**Computed maximum shift of a host atom and maximum gap near the Fermi level for point defects in crystals that contain mercury**

For each of 9 point defects in crystals that contain mercury, the table gives the maximum shift of a host atom and maximum gap near the Fermi level, computed with r2SCAN using the VASP 6.6.1 code.

\begin{tabular}{lrrrr}
\hline
crystal & crystal structure & defect & max. shift of a host atom (Å) & max. gap near the Fermi level (eV) \\
\hline
MgHgTe2 & R3m & Hg-on-Te antisite (next to 1 Hg and 3 Mg), cell of 28 atoms & 1.85 & 0.83 \\
CdHgTeSe & Pmm2 & Se vacancy, cell of 31 atoms & 0.90 & 0.87 \\
ZnHgS2 & R3m & S vacancy (next to 3 Hg and 1 Zn), cell of 27 atoms & 0.65 & 1.79 \\
MgHgTeSe & R3m & Mg vacancy, cell of 27 atoms & 0.35 & 0.94 \\
Zn2HgSeS2 & P3m1 & Zn-on-Hg antisite (next to 1 S and 3 Se), cell of 36 atoms & 0.31 & 0.55 \\
Zn2Hg2SeS3 & P3m1 & Zn-on-Hg antisite (next to 1 S and 3 Se), cell of 32 atoms & 0.27 & 0.33 \\
Cd2HgTe3 & I-4m2 & Cd vacancy, cell of 29 atoms & 0.26 & 0.69 \\
Cd4HgTe3Se2 & Imm2 & Hg-on-Cd antisite (site 2 of 4), cell of 30 atoms & 0.04 & 0.47 \\
Cd4Hg2Se3S3 & P3m1 & Hg-on-Cd antisite (site 2 of 4), cell of 36 atoms & 0.03 & 0.35 \\
\hline
\end{tabular}

As a loose trend, the maximum shift of a host atom is larger in those crystals whose maximum gap near the Fermi level is larger. The comparison of the S vacancy in ZnHgS2 with the Hg-on-Te antisite in MgHgTe2 goes against the trend. With 1.79 eV to 0.83 eV, the S vacancy in ZnHgS2 has the larger maximum gap near the Fermi level, but with 0.65 Å to 1.85 Å, its maximum shift of a host atom is the smaller of the two.

Among the 6 crystals that contain selenium, the mean maximum gap near the Fermi level comes to 0.58 eV, whereas the other crystals average 1.10 eV. For maximum gap near the Fermi level, the S vacancy in ZnHgS2 sits at the upper end of the table with 1.79 eV and the Zn-on-Hg antisite in Zn2Hg2SeS3 at the lower end with 0.33 eV.